The table lists maximum zone-centre phonon frequency without LO shift, volume per atom and minimum optical phonon frequency for 15 crystals of space group Cm, calculated with rVV10 in the unnamed code.

```
crystal      max. phonon at Γ, no LO shift (cm⁻¹)  volume per atom (Å³)  min. optical phonon at Γ (cm⁻¹)
Bi4TeSe5                                   162.67                31.434                            37.30
BiSb3Te2Se4                                171.32                30.564                            39.08
Sb3As                                      185.33                31.171                            33.63
Sb4TeSe5                                   186.19                29.251                            38.48
Ge7SnSe8                                   208.58                25.526                            23.68
W3Te5Se                                    243.37                25.948                            27.88
Sc3BiTe2Se4                                255.50                27.981                            44.59
WMoTe4                                     261.74                26.732                            68.35
W3Te5S                                     339.95                25.592                            27.37
AsP3                                       428.41                21.479                           108.30
Pb4NClF4                                   555.07                22.349                            14.40
Sn4NClF4                                   643.74                21.988                            22.01
B3As                                      1162.81                13.000                           188.22
AlB2AsN2                                  1184.18                14.501                           -76.93
Al3B4N7                                   1277.45                11.190                          -111.71
```

The volume per atom is largest for Bi4TeSe5 (31.434 Å³) and smallest for Al3B4N7 (11.190 Å³). In most cases a crystal with a larger volume per atom has a lower maximum zone-centre phonon frequency without LO shift. WMoTe4 is an exception: its volume per atom is larger than that of Ge7SnSe8 (26.732 Å³ against 25.526 Å³), yet its maximum zone-centre phonon frequency without LO shift is higher (261.74 cm⁻¹ against 208.58 cm⁻¹).

The table gives imaginary frequencies as negative values. Any such value means that the structure is not stable in this form.